Table of mean nearest-neighbour distance, density and net spin moment per atom for crystals that contain manganese

Below are 8 crystals that contain manganese with their mean nearest-neighbour distance, density and net spin moment per atom. The values come from PBEsol calculations in VASP 6.6.1. Unlike the other columns, the mean atomic mass comes directly from the formula.

```
crystal	structure	mean nearest-neighbour distance (Å)	density (g/cm³)	net moment per atom (μB)	mean atomic mass (u)
Ta2MnFe	P4/mmm	2.62	14.180	0.184	118
Mn2HgTe3	I-4m2	2.71	6.078	1.636	116
MnSb4	C2/m	2.57	6.952	0.432	108
MnFe2Ni5Pt4	Pmm2	2.54	13.807	1.186	103
MnSn2O4	I4/mmm	2.05	6.807	0.000	51
MnGa2GeO6	P-6m2	1.93	5.580	0.443	36
MnO	Cmc2_1	1.98	4.892	0.000	35
MnNF	Pmn2_1	1.84	4.629	0.655	29
```

For the 3 crystals that contain oxygen, the mean net spin moment per atom is 0.148 μB. The remaining crystals give 0.819 μB. In this table the net spin moment per atom and the mean nearest-neighbour distance show no clear relation.